Crystals of space group P4mm compared by maximum zone-centre phonon frequency without LO shift, elastic constant C33 and mean nearest-neighbour distance

The table covers 12 crystals of space group P4mm. For each one it lists the maximum zone-centre phonon frequency without LO shift, elastic constant C33 and mean nearest-neighbour distance, as calculated in UPET with PET-OMat-S.

```json
[
  {"crystal": "CoNi2RuSi8", "max. phonon at Γ, no LO shift (cm⁻¹)": 373, "C33 (GPa)": 196.8, "mean nearest-neighbour distance (Å)": 2.34},
  {"crystal": "Pd3PtSi4", "max. phonon at Γ, no LO shift (cm⁻¹)": 377, "C33 (GPa)": 307.6, "mean nearest-neighbour distance (Å)": 2.46},
  {"crystal": "FeCo2Ni", "max. phonon at Γ, no LO shift (cm⁻¹)": 275, "C33 (GPa)": 249.5, "mean nearest-neighbour distance (Å)": 2.47},
  {"crystal": "TiCuPtW", "max. phonon at Γ, no LO shift (cm⁻¹)": 253, "C33 (GPa)": 277.2, "mean nearest-neighbour distance (Å)": 2.64},
  {"crystal": "ZrInNiAu", "max. phonon at Γ, no LO shift (cm⁻¹)": 203, "C33 (GPa)": 135.6, "mean nearest-neighbour distance (Å)": 2.82},
  {"crystal": "Ni2Pt2Si3Ge", "max. phonon at Γ, no LO shift (cm⁻¹)": 425, "C33 (GPa)": 313.7, "mean nearest-neighbour distance (Å)": 2.35},
  {"crystal": "Nb2CuRu", "max. phonon at Γ, no LO shift (cm⁻¹)": 232, "C33 (GPa)": 261.6, "mean nearest-neighbour distance (Å)": 2.68},
  {"crystal": "Cd3CoCu3Ag", "max. phonon at Γ, no LO shift (cm⁻¹)": 198, "C33 (GPa)": 109.5, "mean nearest-neighbour distance (Å)": 2.67},
  {"crystal": "MnFe2Ni7Pd2", "max. phonon at Γ, no LO shift (cm⁻¹)": 272, "C33 (GPa)": 228.1, "mean nearest-neighbour distance (Å)": 2.52},
  {"crystal": "MnFe2Ni8Pd", "max. phonon at Γ, no LO shift (cm⁻¹)": 277, "C33 (GPa)": 211.8, "mean nearest-neighbour distance (Å)": 2.51},
  {"crystal": "Co3PtSi4", "max. phonon at Γ, no LO shift (cm⁻¹)": 396, "C33 (GPa)": 302.2, "mean nearest-neighbour distance (Å)": 2.33},
  {"crystal": "TiNb5CN5", "max. phonon at Γ, no LO shift (cm⁻¹)": 645, "C33 (GPa)": 521.5, "mean nearest-neighbour distance (Å)": 2.16}
]
```

If we sort the table by elastic constant C33, TiNb5CN5 comes out on top with 521.5 GPa and Cd3CoCu3Ag at the bottom with 109.5 GPa. A higher elastic constant C33 usually goes with a higher maximum zone-centre phonon frequency without LO shift in this table. This is a tendency, and it has exceptions. The tendency does not hold everywhere. Take TiCuPtW and CoNi2RuSi8: TiCuPtW has the higher elastic constant C33, 277.2 GPa against 196.8 GPa, but its maximum zone-centre phonon frequency without LO shift of 253 cm⁻¹ is lower than the 373 cm⁻¹ of CoNi2RuSi8.